Crystals that contain fluorine: mean nearest-neighbour distance, band gap and effective electron mass

This table gives calculated mean nearest-neighbour distance, band gap and effective electron mass for 6 crystals that contain fluorine. The method is BLYP, and the calculations were done in SIESTA 5.4.2.

| crystal | mean nearest-neighbour distance (Å) | band gap (eV) | electron mass (mₑ) |
|---|---|---|---|
| Cs4HI2F (Cmmm) | 3.2344 | 2.884 | 0.558 |
| Cs2IF (P4/mbm) | 3.1770 | 2.968 | 0.353 |
| YF3 (ReO3 type) | 2.2015 | 7.310 | 0.564 |
| InF3 (ReO3 type) | 2.1115 | 3.074 | 0.378 |
| CsRbSiF6 (F-43m) | 2.0671 | 6.960 | 0.532 |
| K2SiF6 (Fm-3m) | 1.9988 | 7.282 | 0.554 |

In most pairs of crystals, the one with the larger mean nearest-neighbour distance has the smaller band gap. Not every crystal fits. YF3 has the larger mean nearest-neighbour distance (2.2015 Å, against 2.0671 Å for CsRbSiF6) but the larger band gap (7.310 eV, against 6.960 eV). Among these crystals, YF3 has the largest band gap (7.310 eV) and Cs4HI2F the smallest band gap (2.884 eV).